Point defects in crystals that contain copper, calculated maximum shift of a host atom and outward shift of the neighbours

The following table contains calculated values of the maximum shift of a host atom and outward shift of the neighbours for 11 point defects in crystals that contain copper. The calculations were carried out in LAMMPS 22 Jul 2025 with EAM.

```
crystal    crystal structure                                                                   defect  max. shift of a host atom (Å)  mean outward shift of neighbours (Å)
Al2NiCuPt               P3m1                                             Pt vacancy, cell of 29 atoms                            1.1                                 -0.19
CoNiCu                  P3m1                                      Co-on-Ni antisite, cell of 27 atoms                            0.0                                  0.00
Al4Cu9                 P-43m                              Al vacancy (11-fold site), cell of 51 atoms                            0.3                                 -0.11
Al2Cu           antifluorite                                             Cu vacancy, cell of 23 atoms                            0.1                                 -0.08
Al4Cu                   Immm                                             Cu vacancy, cell of 34 atoms                            0.0                                 -0.01
Cu                       fcc                                             Cu vacancy, cell of 26 atoms                            0.0                                 -0.02
Fe2Co3Cu3               P4mm        Fe-on-Cu antisite (next to 2 Co, 6 Cu and 4 Fe), cell of 32 atoms                            0.0                                 -0.01
Al7Cu                   C2/m                        Cu-on-Al antisite (site 2 of 4), cell of 24 atoms                            0.1                                 -0.05
Mg2Cu3Au                R-3m  Cu vacancy, −0.75% biaxial strain in the (0001) plane, cell of 23 atoms                            0.1                                 -0.04
Cu3Au                  P-6m2                      Au-on-Cu antisite (next to 12 Cu), cell of 36 atoms                            0.1                                  0.04
AlCu                    R-3m                                             Al vacancy, cell of 31 atoms                            0.1                                 -0.05
```

A larger maximum shift of a host atom tends to go with a smaller outward shift of the neighbours in this table. An exception is found in the Au-on-Cu antisite in Cu3Au and the Cu vacancy in Cu: the Au-on-Cu antisite in Cu3Au has the larger maximum shift of a host atom of the two (0.1 Å against 0.0 Å), yet its outward shift of the neighbours is larger than that of the Cu vacancy in Cu (0.04 Å against -0.02 Å). Of the crystals listed, the Au-on-Cu antisite in Cu3Au has the largest outward shift of the neighbours, at 0.04 Å, and the Pt vacancy in Al2NiCuPt the smallest, at -0.19 Å.